## Values of density and effective hole mass in crystals of space group P1

This table covers 8 crystals of space group P1. Their density and effective hole mass were obtained from calculations with WC in SIESTA.

```
crystal       density (g/cm³)  hole mass (mₑ)
ZrHf3Se8                 7.83             0.3
ZrTiSi2N4O2              3.27             1.8
Zr3HfSe8                 6.67             0.3
MgHgSi2S5O               4.34             0.7
Li3AlGa2SO5              4.16             1.0
Zn4Si2GeSnN8             5.65             0.6
Ba4SeS7                  4.06             1.3
ZnCd2HgS4                5.54             0.3
```

A mean effective hole mass of 1.2 mₑ applies to the 3 crystals that contain oxygen, while the rest average 0.6 mₑ. Where the density is higher, the effective hole mass is usually smaller. Take Zn4Si2GeSnN8 and ZnCd2HgS4. The density of Zn4Si2GeSnN8 is higher, 5.65 g/cm³ against 5.54 g/cm³, but its effective hole mass, 0.6 mₑ, is larger than that of ZnCd2HgS4, 0.3 mₑ.